For 16 point defects in crystals that contain niobium, we calculated change in volume per atom and distance to the site's neighbours with PBEsol, using the unnamed plane-wave code. The results are given in the following table.

```
crystal    crystal structure                                                               defect  change in volume (%)  mean distance to neighbours (Å)
TiNb2Mo4                Fmm2                                           Hf-doped, cell of 28 atoms                  0.69                            2.992
NbGa3                 I4/mmm                                                               20% Mo                 -0.92                            2.786
Nb3W                    Pmmm  Re-doped, −0.8% biaxial strain in the (100) plane, cell of 32 atoms                 -0.54                            2.761
TaNbP2                    Cm                                                             16.7% Ge                  1.85                            2.605
NbAlCo2              Heusler                                           Ni-doped, cell of 32 atoms                  0.06                            2.554
Nb2N                   P-31m                                           Bi-doped, cell of 27 atoms                  2.34                            2.449
TaNb3N4                 Imm2                                                             16.7% Bi                  5.77                            2.422
Ta2NbC3                 Immm                                            P-doped, cell of 30 atoms                  2.99                            2.415
ZrNbN2                 P-6m2                                            S-doped, cell of 36 atoms                  2.60                            2.378
LiNbO3                   R3c                                            S-doped, cell of 40 atoms                  3.64                            2.350
NbMnC                   Pnc2                                            P-doped, cell of 24 atoms                  4.68                            2.302
ScNbO4                  P2/c                                           Ca-doped, cell of 24 atoms                  3.12                            2.283
TaNbC2                  C2/m                                            V-doped, cell of 32 atoms                 -1.04                            2.180
Mg3Nb6O11              P-3m1                                           Ta-doped, cell of 40 atoms                  0.02                            2.106
Ta2Nb2C3                 R3m                                           Mn-doped, cell of 28 atoms                 -1.49                            2.024
HfNb3O6                  R-3                                           Ta-doped, cell of 40 atoms                 -0.53                            2.016
```

In this table, the change in volume per atom and the distance to the site's neighbours show no clear relation to each other. Of all entries, Ta-doped HfNb3O6 shows the smallest distance to the site's neighbours, 2.016 Å, and Hf-doped TiNb2Mo4 the largest, 2.992 Å. A similar change in volume per atom does not imply a similar distance to the site's neighbours here. For Re-doped Nb3W the change in volume per atom is -0.54 % and the distance to the site's neighbours 2.761 Å, for Ta-doped HfNb3O6 the change in volume per atom is -0.53 % and the distance to the site's neighbours 2.016 Å.